# Crystals that contain hafnium: densities of states near the Fermi level

For a first look at crystals that contain hafnium, the table shows the densities of states near the Fermi level of 12 of them, as calculated with PBE in SIESTA. Before these calculations, the crystal structures had been relaxed with a different method, LDA. The mean atomic mass is worked out from the formula, not from the calculations.

\begin{tabular}{lrr}
\hline
crystal & DOS within 0.2 eV of the Fermi level (states/eV per atom) & mean atomic mass (u) \\
\hline
Zr4HfCN4 (R-3m) & 0.30 & 61.14 \\
Sr2HfNbO6 (P4/mmm) & 0.25 & 54.26 \\
HfMoCN (P3m1) & 0.34 & 75.11 \\
HfWN2 (P-6m2) & 0.17 & 97.59 \\
HfNi5 (F-43m) & 1.05 & 78.66 \\
HfMoAsC (P3m1) & 0.46 & 90.34 \\
HfGe2 (Cmcm) & 0.26 & 107.92 \\
HfWB2 (Amm2) & 0.17 & 95.99 \\
Hf2NbCr2N5 (R3m) & 0.32 & 62.39 \\
HfNbN2 (P-3m1) & 0.28 & 74.85 \\
Zr3Hf3C2N2 (Pm) & 0.58 & 86.12 \\
ZrHf3N4 (Imm2) & 0.24 & 85.34 \\
\hline
\end{tabular}

If you compare the density of states near the Fermi level with the mean atomic mass, no clear pattern shows up in this table.